My calculations with r2SCAN in VASP gave the defect formation energy and gap between filled and empty levels of the 6 point defects in crystals that contain selenium shown in the table.

```
crystal,crystal structure,defect,defect formation energy (eV),gap between filled and empty levels (eV)
MgZnSe2,R-3m,"Mg vacancy, cell of 27 atoms",4.014,0.0
ZnCd3Te2Se2,P3m1,"Te-on-Se antisite (next to 3 Cd and 1 Zn), cell of 32 atoms",0.541,0.6
SnSeS,Imma,"S-on-Se antisite, cell of 24 atoms",-0.105,0.8
ScSbTe2Se,–,"Te-on-Se antisite, sheet, cell of 35 atoms",0.194,1.2
Ge2TeSe,P3m1,"Ge vacancy (site 6 of 6), cell of 35 atoms",0.525,0.0
Cd4Hg2Se5S,Cm,"Cd vacancy (site 1 of 4), cell of 35 atoms",3.414,0.0
```

As far as I can see, the gap between filled and empty levels tends to be smaller where the defect formation energy is higher, with some exceptions. For the Te-on-Se antisite in ZnCd3Te2Se2 and the Ge vacancy in Ge2TeSe, the relation is reversed. The defect formation energy of the Te-on-Se antisite in ZnCd3Te2Se2 is higher (0.541 eV against 0.525 eV), but its gap between filled and empty levels is larger (0.6 eV against 0.0 eV). The defects are neutral, and their energies are for atoms exchanged with the pure elements.